**Overview of band gap, volume per atom and density in crystals of space group Imm2 that contain selenium**

The values of band gap, volume per atom and density shown here for 8 crystals of space group Imm2 that contain selenium come from PBEsol calculations carried out in Quantum ESPRESSO 7.5. Unlike the other columns, the mean atomic mass comes straight from the formula rather than from the calculations.

| crystal | band gap (eV) | volume per atom (Å³) | density (g/cm³) | mean atomic mass (u) |
|---|---|---|---|---|
| NbV2WSe8 | 0.0 | 20.871 | 6.70 | 84 |
| MgZn2Se3 | 1.6 | 23.527 | 4.61 | 65 |
| Sn5TeSe2S2 | 0.0 | 26.116 | 6.00 | 94 |
| ZnCd2Hg2Se5 | 0.0 | 27.218 | 6.63 | 109 |
| MgZn2Te2Se | 1.2 | 27.487 | 4.93 | 82 |
| Mg2Hg3Se5 | 0.2 | 27.756 | 6.25 | 105 |
| Mg3Te2Se | 2.1 | 30.774 | 3.66 | 68 |
| Cd2Hg3Te3Se2 | 0.0 | 32.144 | 7.06 | 137 |

The band gap and the density run roughly against each other in this table, in that a larger band gap usually comes with a lower density. Comparing Mg2Hg3Se5 and Sn5TeSe2S2 shows an exception. The band gap is larger for Mg2Hg3Se5 (0.2 eV) than for Sn5TeSe2S2 (0.0 eV). The density, however, is higher for Mg2Hg3Se5 (6.25 g/cm³) than for Sn5TeSe2S2 (6.00 g/cm³). Of the crystals in the table, 4 contain magnesium. Their mean band gap is 1.3 eV, while that of the others is 0.0 eV.